**Calculated mean nearest-neighbour distance and surface energy for films that contain silicon**

We ran PET-OMAD-S calculations in UPET for 12 films that contain silicon. The table gives the resulting mean nearest-neighbour distance and surface energy for each of them.

```
crystal          crystal structure    film  mean nearest-neighbour distance (Å)  surface energy (J/m²)
HfPdSi(010)                   Pnma   3.9 Å                                2.532                    2.2
HfTi2Si3C6(010)                 Cm   4.8 Å                                1.891                    2.0
HfTiSi2(010)                P2_1/m   7.4 Å                                2.495                    2.1
WMoSi2Ge2(100)                Cmmm   4.7 Å                                2.557                    1.9
SiGeO4(100)                P-42_1m   6.5 Å                                1.764                    1.1
TiTaSi4(100)                  Amm2   3.6 Å                                2.481                    2.2
ZrSi(100)                     Pnma   7.0 Å                                2.562                    2.4
TiSiC2(10-10)               P6_3mc  13.8 Å                                1.889                    1.6
HfMoSi(100)                   Pnma  13.8 Å                                2.555                    3.0
Co2NiSi6(100)               I4/mmm   7.5 Å                                2.281                    1.8
Si5C(11-20)                   P3m1   5.4 Å                                2.100                    1.0
NbSi2(0001)                 P6_422   6.6 Å                                2.546                    2.1
```

Looking at the surface energy column, the values range from 1.0 J/m² for Si5C(11-20) up to 3.0 J/m² for HfMoSi(100). On the whole, a larger mean nearest-neighbour distance tends to come with a higher surface energy. An exception: WMoSi2Ge2(100) has a mean nearest-neighbour distance of 2.557 Å and TiTaSi4(100) one of 2.481 Å, so the mean nearest-neighbour distance of WMoSi2Ge2(100) is larger. Even so, the surface energy of WMoSi2Ge2(100) (1.9 J/m²) is lower than that of TiTaSi4(100) (2.2 J/m²). The 4 crystals that contain hafnium have a mean surface energy of 2.3 J/m², while the others average 1.8 J/m². A similar mean nearest-neighbour distance does not guarantee a similar surface energy. WMoSi2Ge2(100) and HfMoSi(100) have 2.557 Å and 2.555 Å, but 1.9 J/m² and 3.0 J/m².